**Calculated distance to the site's neighbours and change in volume per atom of point defects in crystals that contain nitrogen**

We report the distance to the site's neighbours and change in volume per atom of 20 point defects in crystals that contain nitrogen. The values were obtained from PBE calculations in CP2K.

| crystal | crystal structure | defect | mean distance to neighbours (Å) | change in volume (%) |
|---|---|---|---|---|
| Al2PN | P3m1 | 25% Sn, −2% biaxial strain in the (0001) plane | 2.7077 | 6.60 |
| HfTi4N5 | R-3m | 20% S | 2.5817 | 10.50 |
| Sc3GaN4 | R-3m | 25% S | 2.5792 | 13.44 |
| Sn3N4 | P6_3/m | Ge-doped, cell of 28 atoms | 2.4306 | 5.73 |
| ScN | rock salt | 12.5% S | 2.4100 | 6.17 |
| WN2 | Fd-3m | Ge-doped, cell of 24 atoms | 2.3842 | 5.35 |
| Y2Sc3N5 | Immm | 20% C | 2.3831 | 2.19 |
| HfN | NiAs type | 25% Zr, −3% biaxial strain in the (0001) plane | 2.2757 | 0.74 |
| ZrHf5N6 | P-6m2 | 6.67% W | 2.2229 | -0.95 |
| Ta3NbN4 | Pm | 16.7% Zr | 2.1902 | 2.46 |
| Si3Ge3N8 | P-6 | S-doped, cell of 28 atoms | 2.1517 | 6.52 |
| Cr2Mo2CN3 | P3m1 | 25% W | 2.1482 | 0.08 |
| HfTi3N4 | P4/mmm | 12.5% C | 2.1276 | 0.91 |
| Si2GeSn3N8 | Pm | 12.5% C | 2.0693 | 1.52 |
| AlGa2PN2 | P3m1 | 25% Ge | 2.0426 | 2.76 |
| TiNbN2 | P3m1 | 25% C | 2.0349 | 2.58 |
| AlGaAsN | P3m1 | 25% Zn | 1.9858 | -2.35 |
| ScAlGa2N4 | P-42m | Ge-doped, cell of 32 atoms | 1.9366 | 1.53 |
| AlWN2 | P3m1 | 11.1% Co | 1.8670 | -0.31 |
| Ge3N4 | P6_3/m | Al-doped, cell of 28 atoms | 1.8629 | 0.14 |

The change in volume per atom mostly increases with the distance to the site's neighbours, so a larger distance to the site's neighbours usually means a larger change in volume per atom. The tendency does not hold for HfN with 25% Zr and AlGa2PN2 with 25% Ge. Although HfN with 25% Zr has a larger distance to the site's neighbours, 2.2757 Å compared with 2.0426 Å, its change in volume per atom of 0.74 % is smaller than the 2.76 % of AlGa2PN2 with 25% Ge.